The table below lists the density and mean nearest-neighbour distance of 10 crystals that contain tin, calculated with LDA in ABINIT. The column for mean atomic mass requires no calculation of the kind described above. It is determined by the formula.

```
crystal	structure	density (g/cm³)	mean nearest-neighbour distance (Å)	mean atomic mass (u)
Si3SnO8	R3m	2.41	1.617	28
Si5Sn	P3m1	3.31	2.366	43
SiSn	Imm2	4.41	2.457	73
SiSn	wurtzite	4.64	2.570	73
SnSe2	CdI2 type	6.24	2.704	92
Na2AuSn	F-43m	7.53	2.959	90
Nb3Sn	Pm-3n	9.26	2.689	99
SnPbO3	cubic perovskite	9.43	2.186	75
Pd6SnPb	Fm-3m	12.79	2.807	121
Ta3Sn	Pm-3n	15.52	2.683	165
```

- In most cases, a crystal with a higher mean atomic mass also has a larger mean nearest-neighbour distance.
- Comparing Ta3Sn with Na2AuSn gives a counterexample. The mean atomic mass is higher for Ta3Sn (165 u against 90 u), while the mean nearest-neighbour distance is smaller (2.683 Å against 2.959 Å).
- The largest mean nearest-neighbour distance in the table belongs to Na2AuSn, at 2.959 Å. The smallest belongs to Si3SnO8, at 1.617 Å.